### Volume per atom and density of crystals of space group Pmc2_1

This record gives calculated volume per atom and density for 12 crystals of space group Pmc2_1. The calculations were run in VASP with r2SCAN. The mean atomic mass listed was obtained from the formula of each crystal.

\begin{tabular}{lrrr}
\hline
crystal & volume per atom (Å³) & density (g/cm³) & mean atomic mass (u) \\
\hline
ScTaGa2Pt2 & 16.40 & 12.750 & 125.92 \\
Pt2WSi3 & 14.76 & 12.343 & 109.71 \\
CoPtSi2 & 13.19 & 9.759 & 77.55 \\
ScTaGa2Pd2 & 16.43 & 9.742 & 96.37 \\
ScTaGa2Ni2 & 14.81 & 9.020 & 80.46 \\
CoNi3Si2 & 10.58 & 7.618 & 48.53 \\
ZnSnN2 & 13.48 & 6.530 & 53.03 \\
HfWO5 & 16.27 & 6.448 & 63.19 \\
AlTlPN & 18.18 & 6.309 & 69.09 \\
InBPN & 13.81 & 5.130 & 42.65 \\
GaAlN2 & 10.91 & 4.745 & 31.18 \\
B2PN & 8.68 & 3.186 & 16.65 \\
\hline
\end{tabular}

The density ranged from 3.186 g/cm³ for B2PN to 12.750 g/cm³ for ScTaGa2Pt2. Crystals with a higher density generally had a higher mean atomic mass as well. CoNi3Si2 and AlTlPN went against this trend. CoNi3Si2 had the higher density of the two (7.618 g/cm³ against 6.309 g/cm³), yet its mean atomic mass was lower: 48.53 u against 69.09 u. Although AlTlPN had heavier atoms than CoNi3Si2, it was less dense. The volume per atom explained this: 18.18 Å³ for AlTlPN and 10.58 Å³ for CoNi3Si2. As density is mean atomic mass over volume per atom, the volume difference was the reason. It was not determined here whether each crystal could actually be produced. Some existed only as calculated structures.